What follows is a table of 13 point defects in crystals that contain nitrogen. For each, the maximum gap near the Fermi level and maximum atomic spin moment come from calculations with PBE0, carried out in VASP 6.6.1. The atomic positions and cell shapes come from an earlier relaxation with PBEsol, a different method from the one used for the values themselves.

| crystal | crystal structure | defect | max. gap near the Fermi level (eV) | max. spin moment of an atom (μB) |
|---|---|---|---|---|
| Y3Al2InN6 | P31m | 16.7% O | 0.88 | 0.167 |
| AlN | rock salt | C-doped, cell of 32 atoms | 5.11 | 0.203 |
| ScAl7N8 | Cm | 14.3% Hg | 2.46 | 0.224 |
| Al5GaN6 | P31m | 16.7% C | 4.03 | 0.324 |
| MgSiN2 | I-42d | Mg vacancy, cell of 31 atoms | 2.41 | 0.342 |
| Mg2SiSnN4 | I-4 | Mg vacancy (site 1 of 2), cell of 31 atoms | 1.39 | 0.352 |
| ZnGeN2 | R3m | Zn vacancy, −0.8% biaxial strain in the (0001) plane, cell of 27 atoms | 1.75 | 0.404 |
| Si2GeN4 | Imma | Ge vacancy, cell of 27 atoms | 0.44 | 0.485 |
| Si3N4 | I-43d | Si vacancy, cell of 27 atoms | 3.14 | 0.523 |
| AlIn2N3 | Cmc2_1 | In vacancy (site 2 of 2), cell of 23 atoms | 0.70 | 0.558 |
| GaInN2 | P3m1 | In vacancy (site 1 of 2), +2.4% biaxial strain in the (0001) plane, cell of 31 atoms | 1.83 | 0.578 |
| TiSi5N8 | Pm | S-doped, cell of 28 atoms | 2.67 | 0.633 |
| Ga3InN4 | P3m1 | 8.33% Mn | 0.92 | 3.902 |

The maximum atomic spin moment ranges from 0.167 μB for Y3Al2InN6 with 16.7% O up to 3.902 μB for Ga3InN4 with 8.33% Mn. The maximum gap near the Fermi level does not appear to follow the maximum atomic spin moment in any clear way for this set of crystals. If we separate the 3 crystals that contain gallium from the rest, the mean maximum atomic spin moment comes to 1.601 μB for that group and 0.389 μB for the others.